Lattice parameter a, minimum optical phonon frequency and maximum zone-centre phonon frequency without LO shift computed for crystals with the Heusler structure

The table lists the lattice parameter a, minimum optical phonon frequency and maximum zone-centre phonon frequency without LO shift of 11 crystals with the Heusler structure, as calculated with vdW-DF-cx in SIESTA.

```
crystal  a (Å)  min. optical phonon at Γ (cm⁻¹)  max. phonon at Γ, no LO shift (cm⁻¹)
Li2CuP    5.84                               65                                 445.0
Li2CuAs   6.01                               55                                 401.3
MgIr2Si   6.00                              156                                 385.0
Li2CuSb   6.30                               61                                 378.2
LiLuCu2   6.38                              107                                 376.3
NaLi2P    6.31                              197                                 362.7
MgIr2Ge   6.12                              141                                 358.5
NaLi2As   6.48                              144                                 328.1
Ni2AgSn   6.15                              160                                 207.4
LuInCu2   6.47                              123                                 177.6
LuTlCu2   6.51                              120                                 171.7
```

LuTlCu2 has the largest lattice parameter a of the table, 6.51 Å, and Li2CuP the smallest, 5.84 Å. Crystals with a higher maximum zone-centre phonon frequency without LO shift tend to have a smaller lattice parameter a. An exception is LiLuCu2: its maximum zone-centre phonon frequency without LO shift is higher than that of Ni2AgSn (376.3 cm⁻¹ against 207.4 cm⁻¹), yet its lattice parameter a is larger (6.38 Å against 6.15 Å). The mean lattice parameter a is 6.45 Å for the 3 crystals that contain lutetium and 6.15 Å for all others in the table.